Table of volume per atom, Young's modulus, longitudinal speed of sound and density for crystals that contain antimony

For 15 crystals that contain antimony, volume per atom, Young's modulus, longitudinal speed of sound and density as calculated with PET-MAD-S 1.6 using UPET 0.3.1.

```
crystal              volume per atom (Å³)  Young's modulus (GPa)  longitudinal speed of sound (km/s)  density (g/cm³)
Ag2AuSb (P-3m1)                    19.999                  26.64                               2.957            11.09
GeSn2Sb (Cm)                       26.020                  53.69                               3.424             6.89
GaIn6Sb2As5 (R3m)                  29.401                  62.53                               3.881             5.55
Ba2Ag2BiSb (P-6m2)                 32.524                  65.14                               3.249             6.99
Al3GaBiSb3 (Pmm2)                  30.067                  67.09                               4.092             5.00
GaAlSb2 (P3m1)                     29.230                  73.57                               4.306             4.83
AlGaInSb2P (C222_1)                27.744                  75.29                               4.400             4.85
Al3GaSb3As (Pm)                    27.662                  77.23                               4.644             4.43
Al4GeSb2Se (I-42m)                 26.484                  78.13                               4.948             3.94
Al2InSbP2 (P3m1)                   25.013                  78.20                               5.160             3.90
Al2SbAs (P3m1)                     26.192                  81.34                               5.052             3.97
Al2Ga3Sb2As3 (Imm2)                25.177                  89.18                               4.698             4.82
Ga2SbP (P-4m2)                     24.323                  93.02                               4.711             4.99
Al2Ga4SbAs3P2 (Cm)                 22.941                 101.79                               5.220             4.47
LuAgSb4O12 (P-1)                   13.748                 128.61                               5.100             6.45
```

On the whole, the higher the Young's modulus, the higher the longitudinal speed of sound. Against the trend, Ga2SbP has a higher Young's modulus than Al2InSbP2, 93.02 GPa against 78.20 GPa, while its longitudinal speed of sound of 4.711 km/s is lower than the 5.160 km/s of Al2InSbP2. The tendency also fails for Al2Ga3Sb2As3 and Al4GeSb2Se: with a higher Young's modulus than Al4GeSb2Se (89.18 GPa against 78.13 GPa), Al2Ga3Sb2As3 still has a lower longitudinal speed of sound (4.698 km/s against 4.948 km/s). Young's modulus is highest for LuAgSb4O12 (128.61 GPa) and lowest for Ag2AuSb (26.64 GPa).